### Crystals that contain gallium: minimum direct gaps

The values in the following table are the minimum direct gaps of 10 crystals that contain gallium. I obtained them from LDA calculations carried out in ABINIT 10.8.3. The structures used here had been relaxed beforehand with PBE, not with the method of the calculations themselves. The mean atomic mass in the table is not a result of the calculations. It follows directly from the formula.

```
crystal            mean atomic mass (u)  minimum direct gap (eV)
NaGaSi2O6 (C2/c)                     24                     4.14
ScAlGa2O6 (R3)                       31                     3.85
Al2GaB2N5 (R3m)                      22                     3.48
Al3Ga2BN6 (P3m1)                     26                     2.84
GaAlN2 (P3m1)                        31                     2.73
Ga2O3 (R-3c)                         37                     2.54
AlGaIn2O6 (P-6m2)                    42                     1.84
GaP (zinc blende)                    50                     1.36
AlGaInP3 (Imm2)                      51                     1.17
GaBP2 (R3m)                          36                     1.14
```

Of the crystals listed, NaGaSi2O6 has the largest minimum direct gap, 4.14 eV, and GaBP2 the smallest, 1.14 eV. I see a general tendency for the minimum direct gap to be smaller in crystals whose mean atomic mass is higher. AlGaIn2O6 has a higher mean atomic mass than GaBP2 (42 u against 36 u), yet its minimum direct gap is larger: 1.84 eV against 1.14 eV.